### Computed ionisation energy, minimum direct gap and mean nearest-neighbour distance across sheets that contain chlorine

Calculated with r2SCAN+D3(BJ) in GPAW, the ionisation energy, minimum direct gap and mean nearest-neighbour distance of 10 sheets that contain chlorine are collected in the table below.

| crystal | form | ionisation energy (eV) | minimum direct gap (eV) | mean nearest-neighbour distance (Å) |
|---|---|---|---|---|
| BiClO | 2 layers | 7.708 | 3.7 | 2.5590 |
| CdCl2 | parallel, Cl over Cd | 8.335 | 4.5 | 2.6376 |
| CaCdCl4 | single layer | 8.423 | 4.9 | 2.6618 |
| CaZnCl4 | single layer | 8.331 | 5.0 | 2.5174 |
| YCl3 | 2 layers | 8.666 | 5.4 | 2.6385 |
| Mg3ICl5 | single layer | 7.541 | 5.9 | 2.5452 |
| CaMg2Cl6 | 2 layers | 8.486 | 6.1 | 2.5227 |
| AlCl3 | 2 layers | 8.197 | 6.1 | 2.3227 |
| BeCl2 | 3 layers | 7.995 | 6.9 | 2.2547 |
| MgCl2 | 2 layers | 8.582 | 6.9 | 2.4982 |

The 3 crystals that contain magnesium have a mean minimum direct gap of 6.3 eV, the others one of 5.2 eV. As the minimum direct gap increases, the mean nearest-neighbour distance mostly decreases.

Compare CaCdCl4 with BiClO: the minimum direct gap is 4.9 eV against 3.7 eV, while the mean nearest-neighbour distance is 2.6618 Å against 2.5590 Å, so CaCdCl4 has the larger mean nearest-neighbour distance despite the larger minimum direct gap. Another case runs against the trend. Mg3ICl5 has a larger minimum direct gap than CaZnCl4, 5.9 eV against 5.0 eV, but its mean nearest-neighbour distance of 2.5452 Å is larger than the 2.5174 Å of CaZnCl4.